Table of band gaps for crystals of space group C2

For 7 crystals of space group C2 I ran HSEsol calculations in VASP. The table shows the resulting band gaps. Before these calculations, the geometries had already been relaxed with PBEsol. The mean atomic mass column comes straight from the chemical formula, not from the calculations.

```
crystal,mean atomic mass (u),band gap (eV)
SiGeSn2O8,38.8,4.4
LiZnPTe2Se2,73.8,1.6
V2ZnCdS7,45.8,1.2
LuScSi2O7,35.3,6.6
V2ZnCdO7,35.6,3.8
TiGe2O6,32.1,5.9
In2Ag2Te3Se,113.4,0.8
```

The band gap ranges from 0.8 eV for In2Ag2Te3Se up to 6.6 eV for LuScSi2O7. In general, the mean atomic mass goes down as the band gap goes up. Where the band gap is larger, the mean atomic mass tends to be lower. I'd point to SiGeSn2O8 and V2ZnCdO7 as one exception. The band gap is 4.4 eV for SiGeSn2O8 and 3.8 eV for V2ZnCdO7, while the mean atomic mass is 38.8 u for SiGeSn2O8 and 35.6 u for V2ZnCdO7, so the mean atomic mass of SiGeSn2O8 is higher despite its larger band gap. Calculations of this kind don't tell you whether all of these crystals can actually be made, and some of them exist only on paper.